Calculated lattice parameter b, lattice parameter a and density of states near the Fermi level for crystals of space group Fddd that contain silicon

The following table gives calculated lattice parameter b, lattice parameter a and density of states near the Fermi level for 6 crystals of space group Fddd that contain silicon. The calculations used PBE and were carried out with the unnamed code.

```
crystal  b (Å)  a (Å)  DOS within 0.2 eV of the Fermi level (states/eV per atom)
ZrSi2     8.70  5.115                                                        0.3
HfSi2     8.63  5.057                                                        0.3
TaSi2     8.53  4.800                                                        0.3
NbSi2     8.50  4.815                                                        0.3
TiSi2     8.27  4.808                                                        0.4
VSi2      8.03  4.546                                                        0.5
```

ZrSi2 shows the largest lattice parameter a in the set, 5.115 Å, while VSi2 shows the smallest, 4.546 Å. As a tendency, the lattice parameter b is larger for crystals whose lattice parameter a is larger. The tendency does not hold for NbSi2 and TaSi2. Although the lattice parameter a of NbSi2 is larger (4.815 Å compared with 4.800 Å), its lattice parameter b, 8.50 Å, is smaller than that of TaSi2, 8.53 Å. Moving down the group does not give a uniform change in the lattice parameter a: VSi2 4.546 Å, NbSi2 4.815 Å, TaSi2 4.800 Å.